**Band gap and mean nearest-neighbour distance of sheets that contain magnesium**

The table we put together listed the band gap and mean nearest-neighbour distance of 7 sheets that contain magnesium, all calculated with LDA in CP2K.

| crystal | form | band gap (eV) | mean nearest-neighbour distance (Å) |
|---|---|---|---|
| MgCdCl4 | 2 layers | 4.0 | 2.5236 |
| MgCl2 | 3 layers | 5.2 | 2.5004 |
| Mg2ZnCl6 | 2 layers | 4.8 | 2.4442 |
| MgZnCl4 | single layer | 4.7 | 2.4402 |
| MgSiS3 | single layer | 0.0 | 2.3526 |
| MgPbO2 | single layer | 2.9 | 2.0667 |
| MgSnO2 | single layer | 2.0 | 2.0231 |

Crystals whose band gap was larger usually had a mean nearest-neighbour distance that was larger as well, with some exceptions. One exception was Mg2ZnCl6 against MgCdCl4. Mg2ZnCl6 had the larger band gap (4.8 eV against 4.0 eV), yet its mean nearest-neighbour distance was smaller, 2.4442 Å against 2.5236 Å. Looking down the band gap column, MgCl2 came out on top with 5.2 eV, while MgSiS3 was at the other end with 0.0 eV.